**Data on volume per atom and density for crystals of 5 elements**

The table lists the volume per atom and density of 12 crystals of 5 elements, calculated with CHGNet 0.3.0 in the chgnet package. The column of mean atomic mass is derived from the formula alone.

| crystal | structure | volume per atom (Å³) | mean atomic mass (u) | density (g/cm³) |
|---|---|---|---|---|
| KSrCO3F | P-6m2 | 16.62 | 29.4 | 2.94 |
| Al2GaB3P3N3 | P31m | 12.11 | 24.3 | 3.33 |
| Li4Mn3FeAs4O16 | Pm | 12.03 | 28.7 | 3.97 |
| Ti2Cr2CuAgS8 | Imm2 | 18.47 | 44.8 | 4.03 |
| CsInWMoO8 | P3m1 | 22.02 | 54.6 | 4.12 |
| BaSrCa2Ti4O12 | I4/mmm | 12.22 | 34.4 | 4.68 |
| BaSrZrTiO6 | F-43m | 13.85 | 46.0 | 5.52 |
| SrTiNbSnO6 | F-43m | 13.01 | 44.3 | 5.65 |
| CrAgMoBiO8 | I-4 | 13.54 | 49.4 | 6.06 |
| CuAgHgGeSe4 | Ama2 | 25.84 | 95.1 | 6.11 |
| ZrHfTi2Si4Ge4 | C2 | 16.50 | 64.0 | 6.44 |
| BaSrHfTiO6 | F-43m | 13.60 | 54.7 | 6.68 |

At the extremes of volume per atom lie CuAgHgGeSe4, with 25.84 Å³, and Li4Mn3FeAs4O16, with 12.03 Å³. Crystals with a higher mean atomic mass tend to have a larger volume per atom as well. CrAgMoBiO8 departs from this trend: its mean atomic mass of 49.4 u exceeds the 29.4 u of KSrCO3F, yet its volume per atom of 13.54 Å³ is smaller than the 16.62 Å³ of KSrCO3F. CsInWMoO8 and BaSrHfTiO6 have nearly the same mean atomic mass (54.6 u and 54.7 u) but clearly different volumes per atom (22.02 Å³ and 13.60 Å³). Crystals that contain silver, 3 in number, average 19.28 Å³ in volume per atom, while the rest average 14.66 Å³.